Calculated formation energy and volume per atom of crystals that contain zinc

The table lists the formation energy and volume per atom of 13 crystals that contain zinc, calculated with PET-OMat-S in UPET.

```
crystal	structure	formation energy (eV/atom)	volume per atom (Å³)
ZrZnCu2Se4	Aem2	-0.576	23.72
ZnAl3FeNi3	P4mm	-0.486	11.93
Ti3Zn	Cu3Au type	-0.117	16.23
Zn4AlGa7	Amm2	0.027	18.90
Zn8Cu5	I-43m	-0.097	13.41
Mn3ZnN	Pm-3m	-0.274	10.96
ZnCd2Se3	I2_12_12_1	-0.520	24.66
ZnAl	Fd-3m	0.149	16.54
Mg5Zn3SeS7	P3m1	-1.158	22.44
Zn3CdSe2S2	Pm	-0.714	23.33
MgZnSe2	Pca2_1	-0.975	25.27
MgZnSe2	Pmn2_1	-0.972	25.27
Zn3BeSeS3	P3m1	-0.782	19.59
```

Crystals with a higher formation energy tend to have a smaller volume per atom, though not without exception. The tendency does not hold for Zn4AlGa7 and ZnAl3FeNi3. Although Zn4AlGa7 has a higher formation energy (0.027 eV/atom, compared with -0.486 eV/atom), its volume per atom is larger: 18.90 Å³ against 11.93 Å³. A mean volume per atom of 23.47 Å³ is found for the 7 crystals that contain selenium, compared with 14.66 Å³ for the rest.